PET-OMat-S calculations in UPET gave the mean nearest-neighbour distance and surface energy listed here for 20 films that contain scandium.

```
crystal          crystal structure    film  mean nearest-neighbour distance (Å)  surface energy (J/m²)
ScB2(11-20)                 P6/mmm   7.8 Å                                 1.97                  2.862
Sc3AlN4(11-20)                R-3m   4.7 Å                                 2.07                  2.798
ScTaB2(100)                 Pmn2_1   7.8 Å                                 2.07                  2.603
Sc2AlN3(001)                  Immm  18.3 Å                                 2.11                  2.497
Sc2AlIn2N5(100)               C2/m   4.6 Å                                 2.09                  2.139
Sc3In2N5(100)                 C2/m  14.0 Å                                 2.21                  2.112
ScMn2(10-10)              P6_3/mmc   4.2 Å                                 2.48                  1.719
Sc3RuC4(100)                  Immm   6.6 Å                                 1.84                  1.495
ScCu3(100)                  I4/mmm   5.9 Å                                 2.63                  1.370
ScNiSb(110)           half-Heusler   6.4 Å                                 2.56                  1.339
ScHfCu2(110)                P4/mmm   9.0 Å                                 2.64                  1.339
ScN(001)                 rock salt  20.3 Å                                 2.23                  1.159
ScZrGa2(110)                  Pmmm   9.6 Å                                 2.88                  1.155
ScVSi4(110)                   F222   4.1 Å                                 2.53                  1.117
Sc4GaPt3(11-20)               R-3m   6.9 Å                                 2.75                  1.093
ScInN2(110)                 P4/mmm   6.9 Å                                 2.25                  0.888
YScInN3(010)                  Imm2   7.0 Å                                 2.29                  0.882
ScAlP2(11-20)                 P3m1   6.0 Å                                 2.39                  0.746
ScInS2(11-20)             P6_3/mmc   9.2 Å                                 2.62                  0.514
ScTlS2(11-20)             P6_3/mmc   9.3 Å                                 2.64                  0.486
```

Of all entries, ScB2(11-20) has the highest surface energy, at 2.862 J/m², while ScTlS2(11-20) has the lowest, at 0.486 J/m². Where the mean nearest-neighbour distance is larger, the surface energy tends to be lower. ScCu3(100) goes against this: its mean nearest-neighbour distance is larger than that of ScInN2(110) (2.63 Å against 2.25 Å), yet its surface energy is higher (1.370 J/m² against 0.888 J/m²).